# Band gaps of crystals of space group P3m1 that contain selenium

In this exercise we look at 15 crystals of space group P3m1 that contain selenium. Their band gaps were calculated with MS2, using GPAW 26.7.0, and are listed in the table. Before these calculations, the structures had been relaxed with another method, PBE. Only the formula is needed for the mean atomic mass, so it does not depend on the calculations. These results say nothing about whether every crystal listed can actually be made. Some are known only on paper.

\begin{tabular}{lrr}
\hline
crystal & mean atomic mass (u) & band gap (eV) \\
\hline
MgZnSeS & 50.2 & 1.952 \\
Zn4SeS3 & 54.6 & 1.813 \\
MgZn2Se3 & 65.3 & 1.791 \\
Zn2SeS & 60.4 & 1.731 \\
Mg3Zn2CdSe6 & 65.8 & 1.605 \\
MgZnCdSe3 & 73.2 & 1.410 \\
MgCd2SeS2 & 65.4 & 1.388 \\
ZnCdSeS & 72.2 & 0.969 \\
ZnCd2SeS2 & 72.2 & 0.961 \\
ZnCd3Se4 & 89.8 & 0.905 \\
Zn2TeSe & 84.3 & 0.718 \\
Cd2TeSe & 107.8 & 0.467 \\
Cd2HgSeS2 & 94.8 & 0.434 \\
Cu4SeS3 & 53.7 & 0.000 \\
Hg2TeSe & 151.9 & 0.000 \\
\hline
\end{tabular}

The series Zn2TeSe 0.718 eV, Cd2TeSe 0.467 eV, Hg2TeSe 0.000 eV replaces one element by the next in its group, and each step lowers the band gap. In most cases, a crystal with a higher mean atomic mass has a smaller band gap. Against this tendency, MgZnCdSe3 has a higher mean atomic mass than Cu4SeS3 (73.2 u against 53.7 u) and still a larger band gap (1.410 eV against 0.000 eV). The mean atomic mass of Zn4SeS3 (54.6 u) is close to that of Cu4SeS3 (53.7 u). Their band gap, however, differs clearly: 1.813 eV for Zn4SeS3, 0.000 eV for Cu4SeS3. A mean band gap of 1.385 eV is found for the 10 crystals that contain zinc, and one of 0.458 eV for the others.